Overview of the calculated change in volume per atom and distance to the site's neighbours of point defects in crystals that contain arsenic

For 11 point defects in crystals that contain arsenic, the change in volume per atom and distance to the site's neighbours were calculated with MACE-MPA-0 using MACE, and the results are given in the table.

| crystal | crystal structure | defect | change in volume (%) | mean distance to neighbours (Å) |
|---|---|---|---|---|
| ZnSnAsP | Pmm2 | 12.5% Si | -0.427 | 2.48 |
| GaIn5As3N3 | P31m | Sb-doped, cell of 36 atoms | 1.361 | 2.74 |
| Cu3AsSe4 | I-42m | Mg-doped, cell of 32 atoms | 2.169 | 2.58 |
| ScAsO4 | I4_1/amd | 25% Si | -1.407 | 1.66 |
| AlGa2As3 | I-4m2 | 16.7% Ge, −1.2% biaxial strain in the (001) plane | 1.046 | 2.47 |
| Al3Ga3SbAs5 | P3m1 | 8.33% Si | -0.386 | 2.52 |
| Mg2CdAs2 | P-4m2 | 12.5% Ag | -0.015 | 3.11 |
| TaAs | WC type | 5.56% C, +1.5% biaxial strain in the (0001) plane | -1.141 | 2.41 |
| ZrNi4As2 | P4_2/mnm | 12.5% Al | 2.426 | 2.53 |
| BaMn2As2 | I4/mmm | Si-doped, cell of 25 atoms | -0.298 | 2.35 |
| AlGaSbAs | Pmm2 | Si-doped, cell of 32 atoms | -0.155 | 2.44 |

In most cases, the change in volume per atom is larger where the distance to the site's neighbours is larger. An exception to this tendency is provided by Mg2CdAs2 with 12.5% Ag and ZrNi4As2 with 12.5% Al: Mg2CdAs2 with 12.5% Ag has the larger distance to the site's neighbours of the two (3.11 Å against 2.53 Å), yet its change in volume per atom (-0.015 %) is smaller than that of ZrNi4As2 with 12.5% Al (2.426 %).

The distance to the site's neighbours is largest for Mg2CdAs2 with 12.5% Ag (3.11 Å) and smallest for ScAsO4 with 25% Si (1.66 Å). Nearly matching distances to the site's neighbours (2.52 Å and 2.53 Å) are found for Al3Ga3SbAs5 with 8.33% Si and ZrNi4As2 with 12.5% Al, yet their changes in volume per atom of -0.386 % and 2.426 % are clearly distinct.